**Table of work function, maximum atomic spin moment and density of states near the Fermi level for films that contain nickel**

AM05 calculations in SIESTA 5.4.2 supply the work function, maximum atomic spin moment and density of states near the Fermi level for the 10 films that contain nickel of this table. Relaxation of the crystal structures was done first, with PBEsol.

```
crystal,crystal structure,film,work function (eV),max. spin moment of an atom (μB),DOS within 0.2 eV of the Fermi level (states/eV per atom)
MnInNi2(110),Heusler,6.3 Å,4.32,3.90,0.7
Fe2Ni3Pt3(111),–,"8 Å, Pt at the surface",5.35,2.95,0.8
FeNi3(111),–,"8 Å, Ni at the surface",4.79,2.94,0.8
Fe2Co3Ni3(111),–,"8 Å, Co at the surface",4.81,2.78,1.0
FeNi(110),P4/mmm,7.0 Å,4.22,2.91,1.1
Fe4Ni(100),C2/m,5.7 Å,3.80,2.95,1.1
Fe3Ni2(100),C2/m,17.0 Å,4.19,2.64,1.1
NiCu(10-10),R-3m,5.0 Å,4.60,0.57,1.2
CoNi(10-10),R-3m,4.2 Å,4.34,1.85,1.4
NiPt(11-20),WC type,6.7 Å,4.58,0.82,1.7
```

At 1.7 states/eV per atom, the density of states near the Fermi level of NiPt(11-20) is the highest in the table. That of MnInNi2(110), at 0.7 states/eV per atom, is the lowest. Where the density of states near the Fermi level is higher, the maximum atomic spin moment is usually smaller. Fe4Ni(100) runs against this: its density of states near the Fermi level is higher than that of Fe2Co3Ni3(111) (1.1 states/eV per atom against 1.0 states/eV per atom), yet its maximum atomic spin moment is larger (2.95 μB against 2.78 μB).